GPAW 26.7.0 calculations with r2SCAN give the minimum direct gaps listed here for 16 crystals of three elements. Structures had been relaxed with PBE+D3(BJ) before these calculations. Mean atomic masses come from the formulas, not from the calculations.

| crystal | structure | minimum direct gap (eV) | mean atomic mass (u) |
|---|---|---|---|
| YScCl6 | R3 | 4.6 | 43.32 |
| CaZnCl4 | P2/m | 4.4 | 41.21 |
| GaAuBr4 | C2/m | 2.0 | 97.72 |
| Ge2CO2 | I-4m2 | 1.9 | 37.85 |
| WMoS4 | P-3m1 | 1.6 | 68.01 |
| HfSnSe4 | C2/m | 1.0 | 102.18 |
| ScAuBr4 | C2/m | 1.0 | 93.59 |
| InAuBr4 | C2/m | 0.9 | 105.23 |
| ZnSnSe2 | R3m | 0.8 | 85.51 |
| HfSnI8 | P2 | 0.8 | 131.24 |
| WTeSe | P-6m2 | 0.8 | 130.14 |
| GaIn3Se4 | P3m1 | 0.7 | 91.26 |
| AlB5P6 | P-62m | 0.7 | 22.24 |
| Bi2Te2Se | R3m | 0.6 | 150.43 |
| Sn2CO2 | I-4m2 | 0.5 | 56.29 |
| GaCuBr4 | P2/m | 0.5 | 75.48 |

Between the mean atomic mass and the minimum direct gap of these crystals no clear connection appears.